Arsenic-doped crystals, calculated substitution energy and change in volume per atom

This section collects substitution energy and change in volume per atom for 15 arsenic-doped crystals. All values are my own SevenNet-0 results from SevenNet.

| crystal | crystal structure | defect | substitution energy (eV) | change in volume (%) |
|---|---|---|---|---|
| Zr3Cu4Si2 | P-62m | As-doped, cell of 27 atoms | -0.331 | 0.40 |
| GaAgSe2 | I-42d | As-doped, cell of 32 atoms | 0.863 | -0.11 |
| GeC | zinc blende | As-doped, cell of 32 atoms | 0.776 | 4.30 |
| Ta3NbO10 | Amm2 | As-doped, cell of 28 atoms | 5.038 | -0.40 |
| In2O3 | R-3c | As-doped, cell of 30 atoms | 2.214 | -0.32 |
| PdPt3Si3Ge | Pm | As-doped, cell of 32 atoms | 0.467 | 0.75 |
| CdAg2SnSe2S2 | Fmm2 | As-doped, cell of 32 atoms | 0.930 | 0.70 |
| ZnS | P6_3mc | As-doped, cell of 48 atoms | 2.797 | 1.09 |
| Al5BP2N4 | P3m1 | As-doped, cell of 48 atoms | 0.747 | 0.60 |
| Hf8CN4 | R-3m | As-doped, cell of 26 atoms | 4.376 | 4.48 |
| Zn2CdS3 | I-4m2 | As-doped, cell of 30 atoms | 1.755 | 1.06 |
| BaSi2 | Pnma | As-doped, cell of 24 atoms | -0.742 | 0.11 |
| SnPb4Se5 | R-3m | As-doped, cell of 40 atoms | 1.207 | -0.27 |
| Li5GaTeN2 | P4/mmm | As-doped, cell of 36 atoms | 0.138 | -2.83 |
| MoSiGe | I4mm | As-doped, cell of 27 atoms | 0.204 | 0.00 |

The change in volume per atom and the substitution energy do not follow each other in any clear way here. At the top end of substitution energy is As-doped Ta3NbO10 with 5.038 eV. At the bottom end is As-doped BaSi2 with -0.742 eV. Taking only the 4 crystals that contain silicon, the mean substitution energy is -0.101 eV, compared with 1.895 eV for all other entries. The defect energies are for neutral defects, with atoms exchanged with the pure elements.